Computed values for crystals of space group Cmce: formation energy and density

Below, the formation energy and density of 7 crystals of space group Cmce are shown. These values were obtained from PBEsol calculations in GPAW.

```
crystal,formation energy (eV/atom),density (g/cm³)
WBi2O6,-1.7378,9.640
Rb2CuBr2Cl2,-1.3532,3.757
Na2Te3,-0.5242,4.706
Ba2PtH6,-0.5990,6.359
Ag2AuBi2,0.0668,12.202
Cu3AgO2,-0.2899,6.578
MgHfO3,-3.1413,6.924
```

Of all entries, the density of Ag2AuBi2 is highest (12.202 g/cm³). That of Rb2CuBr2Cl2 is lowest (3.757 g/cm³). In this table, no clear relation is seen between formation energy and density.